### Surface energy and mean nearest-neighbour distance of films that contain selenium

This table collects calculated values for 18 films that contain selenium. The properties shown are surface energy and mean nearest-neighbour distance, and every value comes from PET-OMAD-S calculations in UPET 0.3.1.

| crystal | crystal structure | film | surface energy (J/m²) | mean nearest-neighbour distance (Å) |
|---|---|---|---|---|
| GaCuSeS(11-20) | P3m1 | 7.9 Å | 0.2 | 2.2929 |
| GaCuSe2(110) | I-42d | 7.8 Å | 0.4 | 2.3496 |
| InCuSe2(110) | I-42d | 6.1 Å | 0.3 | 2.3960 |
| ZnCd2Se2S(010) | Cm | 8.4 Å | 0.4 | 2.3992 |
| ZnSe(110) | zinc blende | 13.9 Å | 0.4 | 2.4093 |
| AuSe(010) | C2/m | 3.8 Å | 0.6 | 2.4161 |
| Zn2CdSe3(11-20) | P3m1 | 8.3 Å | 0.3 | 2.4308 |
| Ti2SeS(100) | Imm2 | 10.0 Å | 1.5 | 2.4549 |
| PdSe2(001) | Pa-3 | 12.5 Å | 0.3 | 2.4563 |
| Zn3Te2Se(11-20) | P3m1 | 6.4 Å | 0.3 | 2.4941 |
| Cd2HgSe2S(100) | Imm2 | 4.3 Å | 0.3 | 2.5139 |
| ZrHfSe4(100) | I-4m2 | 5.3 Å | 0.3 | 2.5208 |
| Mg4TeSe3(11-20) | R3m | 6.5 Å | 0.4 | 2.5457 |
| Li2Se(111) | antifluorite | 17.4 Å | 0.3 | 2.5572 |
| Cd3Hg2Se5(100) | I-4m2 | 4.3 Å | 0.2 | 2.5644 |
| Cd3TeSe2(110) | Cmc2_1 | 4.3 Å | 0.2 | 2.5989 |
| Pb5SeS4(100) | Immm | 8.6 Å | 0.3 | 2.7414 |
| Pb3TeSe2(110) | P2/m | 3.8 Å | 0.5 | 2.8182 |

In this table, the mean nearest-neighbour distance and the surface energy do not seem to be related in any clear way. For Ti2SeS(100) the mean nearest-neighbour distance is 2.4549 Å, and for PdSe2(001) it is 2.4563 Å, which is very close. The surface energy of the two is not close at all: 1.5 J/m² compared with 0.3 J/m². The mean nearest-neighbour distance spans a range from 2.2929 Å for GaCuSeS(11-20) up to 2.8182 Å for Pb3TeSe2(110). These are the smallest and largest values in the table.